**Crystals that contain sulfur: band gaps**

The following table reports calculated band gaps for 7 crystals that contain sulfur. The calculations were made with LDA, and CP2K was used throughout. All structures used here were first relaxed with PBE. It should be understood that the mean atomic mass follows from the formula and is not a calculated result.

```
crystal     structure  band gap (eV)  mean atomic mass (u)
ZnHg2Te2S        P3m1           0.00                 125.6
Ti2GaCuS6      P4/mmm           0.00                  42.1
Ni2SeS          P-6m2           0.00                  57.1
GaCuSeS            Cc           0.17                  61.1
PbAs2S4          Pnma           0.66                  69.3
Zr2As3PS12         Pm           0.78                  45.7
In5S5Cl        P2_1/m           1.05                  70.0
```

For the crystals listed, knowledge of the band gap gives little indication of the mean atomic mass.